For 19 crystals that contain tin we calculated the formation energy and mean nearest-neighbour distance with PBE in VASP 6.6.1. The values are set out in the following table.

| crystal | structure | formation energy (eV/atom) | mean nearest-neighbour distance (Å) |
|---|---|---|---|
| Sn2Se6C | C222 | 0.24 | 2.270 |
| Ni3Cu2Ag3Sn4 | P2/m | -0.01 | 2.610 |
| Cu3Ag3SnSb | Pmm2 | 0.08 | 2.799 |
| Sn8Sb4Br3Cl | R-3m | -0.29 | 3.123 |
| MgSn4Se2S3 | Cm | -0.58 | 2.742 |
| MgCu4Sn | F-43m | -0.13 | 2.643 |
| Si2Sn | P3m1 | 0.18 | 2.489 |
| InAg9SnSb | P4mm | -0.01 | 2.995 |
| Si4GeSnC4 | P3m1 | 0.30 | 1.970 |
| YMgAuSn | F-43m | -0.60 | 3.100 |
| SnPb3S4 | Cmmm | -0.51 | 2.969 |
| Si2GeSn | Pm | 0.09 | 2.453 |
| Si5Sn2C | Cm | 0.38 | 2.204 |
| Ag3Au7Sn2Bi3 | P3m1 | 0.02 | 2.866 |
| Cu5AuSn6 | C2/m | -0.05 | 2.634 |
| ZnSnN2 | R3m | 0.15 | 2.065 |
| Si5Sn3 | Pmm2 | 0.16 | 2.498 |
| AuSn2Pb2 | Aea2 | -0.06 | 2.946 |
| Ag5PdSn2 | Pmm2 | -0.10 | 2.907 |

For mean nearest-neighbour distance, the extremes are Sn8Sb4Br3Cl at 3.123 Å and Si4GeSnC4 at 1.970 Å, the former being the largest and the latter the smallest in the table. Crystals whose mean nearest-neighbour distance is larger mostly show a lower formation energy. InAg9SnSb and MgSn4Se2S3 are an exception: the mean nearest-neighbour distance of InAg9SnSb is larger (2.995 Å against 2.742 Å), but its formation energy of -0.01 eV/atom is higher than that of MgSn4Se2S3 (-0.58 eV/atom). SnPb3S4 and AuSn2Pb2 have nearly the same mean nearest-neighbour distance (2.969 Å and 2.946 Å) but clearly different formation energies (-0.51 eV/atom and -0.06 eV/atom).